# Bulk modulus and band gap of crystals that contain magnesium

For 8 crystals that contain magnesium we have calculated the bulk modulus and band gap with PBEsol, using the unnamed code, and the results are collected in the following table. Unlike the other columns, the mean atomic mass is not calculated but simply read off from the formula. The band gaps obtained with PBEsol generally fall below the measured ones.

| crystal | structure | bulk modulus (GPa) | mean atomic mass (u) | band gap (eV) |
|---|---|---|---|---|
| BaMgF4 | Cmc2_1 | 57 | 39.60 | 7.0 |
| ScAlMgO4 | R3m | 173 | 22.89 | 4.3 |
| MgS | P6_3mc | 58 | 28.18 | 3.3 |
| MgZnO2 | R-3m | 172 | 30.42 | 2.6 |
| MgSe | F-43m | 48 | 51.64 | 2.5 |
| MgSe | P6_3mc | 48 | 51.64 | 2.5 |
| MgTe | P6_3/mmc | 50 | 75.95 | 0.8 |
| MgZn2 | P6_3/mmc | 73 | 51.69 | 0.0 |

The band gap is largest for BaMgF4, where it reaches 7.0 eV, and smallest for MgZn2, where it comes to 0.0 eV. On the whole, crystals with a larger band gap tend to have a lower mean atomic mass, although the trend is not without exceptions. The tendency does not hold for BaMgF4 and MgS. With a larger band gap (7.0 eV against 3.3 eV), BaMgF4 still has a higher mean atomic mass (39.60 u against 28.18 u).